For 6 crystals with the spinel structure, the band gap, minimum optical phonon frequency and lattice parameter a were computed with r2SCAN, using GPAW 26.7.0. The results are given in the table.

```
crystal  band gap (eV)  min. optical phonon at Γ (cm⁻¹)  a (Å)
CaY2Se4            2.6                             50.1  11.98
MgIn2S4            2.2                             53.3  10.79
Y2ZnSe4            0.7                             53.6  11.45
ZnAl2S4            2.9                            126.3  10.02
CaAl2S4            2.9                            127.5  10.57
MgAl2S4            3.0                            140.0  10.19
```

The minimum optical phonon frequency and the band gap tend to go together in this table: a higher minimum optical phonon frequency usually comes with a larger band gap. Y2ZnSe4 and CaY2Se4 go against this trend. Y2ZnSe4 has the higher minimum optical phonon frequency of the two (53.6 cm⁻¹ against 50.1 cm⁻¹), yet its band gap (0.7 eV) is smaller than that of CaY2Se4 (2.6 eV).

Of all the crystals listed, MgAl2S4 has the largest band gap, at 3.0 eV. The smallest value belongs to Y2ZnSe4, at 0.7 eV. The mean band gap is 2.9 eV for the 3 crystals that contain aluminium and 1.8 eV for all others. Although the minimum optical phonon frequency of MgIn2S4 (53.3 cm⁻¹) is close to that of Y2ZnSe4 (53.6 cm⁻¹), their band gaps differ clearly, at 2.2 eV and 0.7 eV.